### Calculated elastic constant C33, Poisson's ratio and Young's modulus of crystals of three elements

For each of 10 crystals of three elements, the table shows the elastic constant C33, Poisson's ratio and Young's modulus. These are calculated values (PET-OMAD-S, UPET).

| crystal | C33 (GPa) | Poisson's ratio | Young's modulus (GPa) |
|---|---|---|---|
| CdHg2Te3 (I-4m2) | 45.0 | 0.3797 | 27.7 |
| AlInTe3 (R-3) | 73.1 | 0.3890 | 34.1 |
| MgHg2S3 (I-4m2) | 64.3 | 0.3757 | 42.7 |
| GaIn5Sb6 (P3m1) | 84.8 | 0.3003 | 50.2 |
| Al5AsP4 (I-4m2) | 116.1 | 0.2795 | 105.4 |
| Ba2SnO4 (I4/mmm) | 193.5 | 0.2857 | 133.7 |
| ZnNiCu2 (P4/mmm) | 212.6 | 0.3193 | 171.8 |
| Li4WO4 (I4/m) | 260.3 | 0.1880 | 180.4 |
| Al6PN5 (P31m) | 303.7 | 0.2666 | 233.6 |
| SnSiO4 (I4_1/amd) | 430.6 | 0.3048 | 236.8 |

The range of Poisson's ratio runs from 0.1880 for Li4WO4 up to 0.3890 for AlInTe3. On the whole, the Poisson's ratio drops as the Young's modulus rises, though not in every case. Compare SnSiO4 and Al5AsP4. The Young's modulus is 236.8 GPa for SnSiO4 and 105.4 GPa for Al5AsP4, so SnSiO4 has the higher Young's modulus. Still, its Poisson's ratio of 0.3048 is higher than the 0.2795 of Al5AsP4. Crystals that contain oxygen (3 of them) average 0.2595 in Poisson's ratio, against 0.3300 for the remainder.